# Computed mean nearest-neighbour distance and surface energy for films that contain magnesium

The table below lists the mean nearest-neighbour distance and surface energy of 12 films that contain magnesium, calculated with PET-OMAD-S+D3(BJ) in UPET.

| crystal | crystal structure | film | mean nearest-neighbour distance (Å) | surface energy (J/m²) |
|---|---|---|---|---|
| MgCdTe2(110) | I-42d | 9.1 Å | 2.7352 | 0.50 |
| MgTe(11-20) | wurtzite | 13.8 Å | 2.7296 | 0.51 |
| MgS(001) | rock salt | 10.4 Å | 2.5258 | 0.79 |
| Mg3P2(111) | Pn-3m | 13.8 Å | 2.5236 | 0.68 |
| Mg5SeS4(11-20) | R3m | 6.0 Å | 2.3905 | 0.82 |
| MgZnCd2S4(010) | Cm | 8.0 Å | 2.3551 | 0.65 |
| MgZnHgS3(11-20) | P3m1 | 7.9 Å | 2.3453 | 0.63 |
| MgZnSeS(11-20) | R3m | 8.0 Å | 2.3286 | 0.74 |
| Sr2MgB2S6(100) | C2/m | 14.5 Å | 2.0782 | 0.76 |
| MgO(110) | rock salt | 10.5 Å | 2.0484 | 2.90 |
| Mg3ZnO4(010) | C2/m | 4.5 Å | 2.0244 | 2.68 |
| La2MgTiO6(010) | P2_1/c | 11.1 Å | 2.0240 | 1.36 |

For most pairs of crystals, the one with the larger mean nearest-neighbour distance has the lower surface energy. The trend does not hold for MgS(001) and MgZnHgS3(11-20). Although the mean nearest-neighbour distance of MgS(001) is larger, at 2.5258 Å compared with 2.3453 Å, its surface energy is higher: 0.79 J/m² against 0.63 J/m². Of all entries, MgO(110) shows the highest surface energy and MgCdTe2(110) the lowest, with values of 2.90 J/m² and 0.50 J/m². MgO(110) and La2MgTiO6(010) have nearly the same mean nearest-neighbour distance, 2.0484 Å and 2.0240 Å, but clearly different values of surface energy, 2.90 J/m² and 1.36 J/m². The 3 crystals that contain oxygen have a mean surface energy of 2.31 J/m², while the others average 0.68 J/m².